### Table of minimum direct gaps: crystals of three elements

The table collects calculated minimum direct gaps for 11 crystals of three elements. The method was revTPSS, and the program VASP 6.6.1. The geometries were not relaxed with the method used here but beforehand with r2SCAN. The mean atomic mass follows from the formula of each crystal and is not among the calculated results.

| crystal | minimum direct gap (eV) | mean atomic mass (u) |
|---|---|---|
| Na3SbS4 (I-43m) | 2.25 | 40 |
| TiMnO3 (R-3) | 1.68 | 30 |
| HfSiO4 (P-42_1m) | 3.22 | 45 |
| MgAl2C2 (P-3m1) | 2.90 | 20 |
| MgCd3O4 (Amm2) | 0.32 | 53 |
| ZrHfO4 (I4_1/a) | 4.46 | 56 |
| HfMoO5 (I4mm) | 1.05 | 51 |
| MgSnO2 (Pmmn) | 1.81 | 44 |
| CsCdBr3 (P6_3/mmc) | 3.22 | 97 |
| ZrSiO4 (P321) | 5.04 | 31 |
| CaMgS2 (P4/mmm) | 2.54 | 32 |

Knowing the minimum direct gap of a crystal in this table tells us little about its mean atomic mass. The minimum direct gap ranges from 0.32 eV for MgCd3O4 to 5.04 eV for ZrSiO4.